A look at formation energy and mean nearest-neighbour distance in crystals of space group Cm that contain antimony

For 7 crystals of space group Cm that contain antimony, we calculated the formation energy and mean nearest-neighbour distance with PBE, using VASP 6.6.1, and gathered the results in the table.

```
crystal      formation energy (eV/atom)  mean nearest-neighbour distance (Å)
In3Sb3As2P4                      0.0734                               2.6296
Al2Ga3Sb4P                      −0.1937                               2.5719
Ge2Sb2Se2S3                     −0.2077                               2.5574
Al2GaBSb4                        0.0698                               2.5006
Ga7Sb3P4                        −0.2526                               2.4451
AlGa4Sb2P3                      −0.2968                               2.4404
Al6Ga2SbP7                      −0.4838                               2.3981
```

No crystal in the table exceeds the mean nearest-neighbour distance of In3Sb3As2P4, at 2.6296 Å, and none falls below that of Al6Ga2SbP7, at 2.3981 Å. The mean nearest-neighbour distance generally follows the formation energy. Crystals with a higher formation energy mostly show a larger mean nearest-neighbour distance, even if not all of them do. Not every crystal fits. Al2GaBSb4 has a formation energy of 0.0698 eV/atom and Al2Ga3Sb4P one of −0.1937 eV/atom, so the formation energy of Al2GaBSb4 is higher. Yet the mean nearest-neighbour distance of Al2GaBSb4 is smaller: 2.5006 Å against 2.5719 Å.